# Work function and density of states near the Fermi level across films with (100) faces

The following table gathers the work function and density of states near the Fermi level of 10 films with (100) faces. All values come from calculations with LDA, carried out in GPAW 26.7.0. All crystal structures had first been relaxed with PBEsol, and the calculations were then carried out on those structures.

| crystal | crystal structure | film | work function (eV) | DOS within 0.2 eV of the Fermi level (states/eV per atom) |
|---|---|---|---|---|
| ZrTiSi2Ge2(100) | C2 | 10.9 Å | 4.3 | 0.494 |
| AlCuAg(100) | C2/m | 6.6 Å | 4.7 | 0.298 |
| NiPtSi2(100) | Pmn2_1 | 7.0 Å | 5.1 | 0.406 |
| MgCuSe2(100) | Pmn2_1 | 4.0 Å | 5.7 | 0.641 |
| SrNi2Ge2(100) | I4/mmm | 12.4 Å | 4.1 | 0.635 |
| PtSi(100) | Pnma | 8.4 Å | 5.2 | 0.356 |
| Al16Ga2In3(100) | – | 14 Å, Ga at the surface | 4.3 | 0.422 |
| Ru2SeO3(100) | – | 9 Å, Se at the surface | 5.2 | 0.623 |
| TiNiSi2(100) | Pmmn | 7.7 Å | 4.8 | 0.551 |
| TiIrO4(100) | Cmmm | 9.6 Å | 6.3 | 0.601 |

The density of states near the Fermi level is highest for MgCuSe2(100), where it reaches 0.641 states/eV per atom, and lowest for AlCuAg(100), where it comes to 0.298 states/eV per atom. Within this set of crystals, the density of states near the Fermi level and the work function vary without any clear connection between them. Compare MgCuSe2(100) with SrNi2Ge2(100): their density of states near the Fermi level is almost the same, 0.641 states/eV per atom against 0.635 states/eV per atom, while their work function stands well apart, 5.7 eV against 4.1 eV.